Crystals that contain titanium: density and mean nearest-neighbour distance

We have now calculated the density and mean nearest-neighbour distance for 14 crystals that contain titanium, using PET-OMAD-S in UPET 0.3.1, and the results are collected in the table. The mean atomic mass needs no calculation, since the formula fixes it.

```
crystal	structure	density (g/cm³)	mean nearest-neighbour distance (Å)	mean atomic mass (u)
SrTi2PbO6	Fm-3m	6.782	2.114	48.65
Ti2N	rutile	5.054	2.057	36.58
TiAlCuIr	F-43m	9.989	2.613	82.65
Zr3Ti3C2N4	Pmm2	6.347	2.169	41.44
TiCrC2	R-3m	5.748	2.059	30.97
ZrTiNb	P-6m2	6.920	2.769	77.33
Hf3Ti2SiC6	P31m	7.732	2.077	60.95
Ti2SiGe	P2/m	5.512	2.603	49.11
ZrTiS4	I-4m2	3.519	2.424	44.56
HfTi2CN2	Immm	8.461	2.155	52.37
Ca2TiSnO6	Pmm2	4.541	2.008	34.27
TiZnO3	I4/mcm	5.192	1.969	32.25
TiGaCu2	Heusler	7.756	2.572	61.17
TiSi2	P6_222	4.177	2.545	34.68
```

- At the top end of the mean nearest-neighbour distance column is ZrTiNb (2.769 Å), and at the bottom end is TiZnO3 (1.969 Å).
- On the whole, the mean nearest-neighbour distance follows the mean atomic mass upward, although some crystals may not fit the trend.
- Hf3Ti2SiC6 and TiSi2 go against this. The mean atomic mass of Hf3Ti2SiC6 is higher (60.95 u versus 34.68 u), but its mean nearest-neighbour distance, 2.077 Å, is smaller than the 2.545 Å of TiSi2.
- Compare Ca2TiSnO6 and TiSi2. Their mean atomic mass values, 34.27 u and 34.68 u, are nearly equal, whereas their mean nearest-neighbour distance values, 2.008 Å and 2.545 Å, are clearly apart.